Listed here are 11 crystals of space group P4/nmm that contain oxygen with their band gaps, as calculated with r2SCAN in VASP. The structures used here had been relaxed beforehand with PBE, not with the method of the calculations themselves. The mean atomic mass in the table is not a result of the calculations. It follows directly from the formula.

```
crystal,band gap (eV),mean atomic mass (u)
LaCuSbO,0.000,85
LaMnSbO,0.000,83
CeAsO,0.000,77
CrBiPO,0.000,77
LaClO,4.612,63
LiPd2BiO4,0.622,62
LaCrPO,0.000,59
LiPd2AsO4,0.892,45
MgZnO2,1.167,30
NbPO5,3.688,29
Mg3SiO5,4.490,20
```

A higher mean atomic mass mostly goes with a smaller band gap in this table. Compare LaClO and LiPd2AsO4. Although the mean atomic mass of LaClO (63 u) is higher than that of LiPd2AsO4 (45 u), the band gap of LaClO (4.612 eV) is larger than that of LiPd2AsO4 (0.892 eV).